The maximum shift of a host atom and defect formation energy of 10 point defects in crystals that contain antimony follow. They were calculated with MACE, using MACE-MPA-0.

| crystal | crystal structure | defect | max. shift of a host atom (Å) | defect formation energy (eV) |
|---|---|---|---|---|
| AlSb | zinc blende | Sb vacancy, cell of 31 atoms | 0.657 | 2.894 |
| TaNb3Sb4 | Pmm2 | Sb vacancy (site 4 of 4), cell of 31 atoms | 0.610 | 2.831 |
| Al4GaSb5 | Imm2 | Sb interstitial, cell of 31 atoms | 1.761 | 2.516 |
| Al4SbAs2P | Pm | Al-on-As antisite (site 1 of 2), cell of 32 atoms | 0.124 | 2.466 |
| Al2SbAs | Cm | Al vacancy (site 1 of 6), cell of 23 atoms | 0.434 | 2.228 |
| Ga3InSb3As | Amm2 | Ga vacancy (next to 2 As and 2 Sb), cell of 31 atoms | 0.278 | 1.334 |
| GaIn3Sb2As2 | R3m | As-on-In antisite (next to 3 As and 1 Sb), cell of 32 atoms | 0.103 | 1.274 |
| Li3Sb | Cu3Au type | Li vacancy (site 1 of 2), cell of 31 atoms | 0.094 | 1.003 |
| Al3SbAs2 | Imm2 | Sb-on-As antisite, cell of 30 atoms | 0.164 | 0.772 |
| Al3SbAsP | P3m1 | As-on-P antisite, cell of 24 atoms | 0.090 | 0.089 |

The Sb vacancy in AlSb has the highest defect formation energy in the table, 2.894 eV. The As-on-P antisite in Al3SbAsP has the lowest defect formation energy, 0.089 eV. As a rule, the maximum shift of a host atom is larger where the defect formation energy is higher. The rule is not strict. Compare the Al-on-As antisite in Al4SbAs2P and the Ga vacancy in Ga3InSb3As. The defect formation energy of the Al-on-As antisite in Al4SbAs2P is higher: 2.466 eV against 1.334 eV. But its maximum shift of a host atom is smaller: 0.124 Å against 0.278 Å. Split the table. The 6 crystals that contain arsenic average 1.361 eV in defect formation energy. The others average 2.311 eV. We treat neutral defects only. The reference for exchanged atoms is the pure elements.